How single layers that contain sulfur compare in effective electron mass and minimum direct gap

None of the numbers below were measured. The effective electron mass and minimum direct gap of these 14 single layers that contain sulfur were calculated with PBEsol in GPAW.

| crystal | electron mass (mₑ) | minimum direct gap (eV) |
|---|---|---|
| GeSnSb4S8 | 0.153 | 0.674 |
| GaGe2SbS5 | 0.891 | 0.682 |
| Ge2Bi2S5 | 0.151 | 0.735 |
| ScGe2SbS5 | 1.330 | 0.789 |
| Ge4TeSeS2 | 0.179 | 0.920 |
| BiSb3S6 | 0.157 | 1.028 |
| Sc2Sb2Te2SeS3 | 0.583 | 1.198 |
| HfSn3S8 | 0.329 | 1.257 |
| In2Sb2Te2SeS3 | 0.555 | 1.260 |
| GaSBr | 0.639 | 1.482 |
| Hf2SnS6 | 0.438 | 1.516 |
| Pt3SnS8 | 0.443 | 1.643 |
| In2S3 | 0.254 | 1.804 |
| SiS2 | 0.275 | 2.136 |

In this table, minimum direct gap and effective electron mass show no clear connection. The 5 crystals that contain germanium have a mean minimum direct gap of 0.760 eV, compared with 1.480 eV for the rest. With 0.674 eV and 0.682 eV, GeSnSb4S8 and GaGe2SbS5 are almost twins in minimum direct gap. Their effective electron mass is another matter: 0.153 mₑ for GeSnSb4S8, 0.891 mₑ for GaGe2SbS5. SiS2 has the largest minimum direct gap in the table, at 2.136 eV, and GeSnSb4S8 the smallest, at 0.674 eV.